The maximum atomic spin moment and density of 7 crystals that contain silicon are listed in the table below. All values were calculated at the PBEsol level with VASP.

```
crystal	max. spin moment of an atom (μB)	density (g/cm³)
V2FeSi (Heusler)	1.93	6.335
Co7PtSi4 (Pmm2)	0.27	9.096
Fe2SiO4 (spinel)	3.57	4.986
NaSmNi4Si2 (P-6m2)	5.39	5.790
NaRu3Si2 (P6/mmm)	0.46	6.698
Mn3FeSi4 (R3)	0.80	6.264
Ca2FeMoSi2 (P-4m2)	2.12	4.101
```

Of all entries, Co7PtSi4 shows the highest density (9.096 g/cm³) and Ca2FeMoSi2 the lowest (4.101 g/cm³). On the whole, crystals with a higher density are found to have a smaller maximum atomic spin moment. This tendency does not hold for NaSmNi4Si2 and Ca2FeMoSi2. Although NaSmNi4Si2 has the higher density of the two (5.790 g/cm³ against 4.101 g/cm³), its maximum atomic spin moment, 5.39 μB, is larger than that of Ca2FeMoSi2, 2.12 μB. The 4 crystals that contain iron have a mean density of 5.421 g/cm³, compared with 7.195 g/cm³ for the others.